Films that contain magnesium compared by ionisation energy, electron affinity and minimum direct gap

Here are 8 films that contain magnesium with their ionisation energy, electron affinity and minimum direct gap. The values come from revPBE+D3(BJ) calculations run in CP2K 2026.2. The atomic positions and cells were relaxed with PBEsol first, and the calculations here were run on those structures.

| crystal | crystal structure | film | ionisation energy (eV) | electron affinity (eV) | minimum direct gap (eV) |
|---|---|---|---|---|---|
| MgHg2SeS2(100) | I-4m2 | 8.4 Å | 5.6 | 4.5 | 1.2 |
| MgZnCd2S4(11-20) | P3m1 | 8.0 Å | 6.1 | 3.7 | 2.4 |
| MgSnO3(0001) | R-3 | 18.8 Å | 6.3 | 3.3 | 3.0 |
| MgZnO2(010) | Pmc2_1 | 16.8 Å | 5.0 | 3.3 | 1.7 |
| MgSiO3(100) | C2/m | 20.7 Å | 6.4 | 3.2 | 3.3 |
| CaMgSi(010) | Pnma | 8.8 Å | 3.4 | 3.1 | 0.4 |
| Mg3H2Cl4(100) | I4/mmm | 3.6 Å | 7.4 | 2.9 | 4.5 |
| MgO(11-20) | wurtzite | 9.9 Å | 5.4 | 2.2 | 3.1 |

The minimum direct gap ranges from 0.4 eV for CaMgSi(010) up to 4.5 eV for Mg3H2Cl4(100). As a rule, a higher ionisation energy goes along with a larger minimum direct gap in this table, though it doesn't hold for every pair. MgZnCd2S4(11-20) doesn't fit that tendency. Its ionisation energy is higher than that of MgO(11-20) (6.1 eV against 5.4 eV), yet its minimum direct gap is smaller (2.4 eV against 3.1 eV).